This report covers 14 crystals that contain sodium. Their minimum direct gap and density were obtained from rev-vdW-DF2 calculations carried out with CP2K.

```
crystal        structure  minimum direct gap (eV)  density (g/cm³)
NaPF6              Fm-3m                      6.8              2.3
NaF            rock salt                      6.2              2.8
KNaCl2             P-3m1                      4.9              2.1
NaScO2              R-3m                      4.7              3.5
NaAsF6             Fm-3m                      4.5              2.6
NaSbF6             Fm-3m                      4.2              2.8
Na2O        antifluorite                      1.9              2.4
Na2HgO2           I4/mmm                      1.8              5.9
Na3SbS4            I-43m                      1.7              2.9
NaNbS2          P6_3/mmc                      1.4              4.1
NaBiTe2             R-3m                      1.3              6.0
NaSrP              P-62m                      1.2              3.1
NaZn2AlTe4         I-42m                      1.1              4.5
NaSrAs             P-62m                      0.8              3.8
```

- The largest minimum direct gap belongs to NaPF6 (6.8 eV), the smallest minimum direct gap to NaSrAs (0.8 eV).
- The minimum direct gap and the density broadly run against each other here. Where the minimum direct gap is larger, the density is mostly lower.
- The tendency does not hold for Na2HgO2 and NaSrP. The minimum direct gap of Na2HgO2 is larger, 1.8 eV compared with 1.2 eV, but its density, 5.9 g/cm³, is higher than that of NaSrP, 3.1 g/cm³.
- In NaPF6 6.8 eV, NaAsF6 4.5 eV, NaSbF6 4.2 eV a single element steps down its group while the rest stays the same. The minimum direct gap falls steadily along this series.
- Averaged over the 4 crystals that contain fluorine, the minimum direct gap is 5.4 eV. For the remaining crystals the average is 2.1 eV.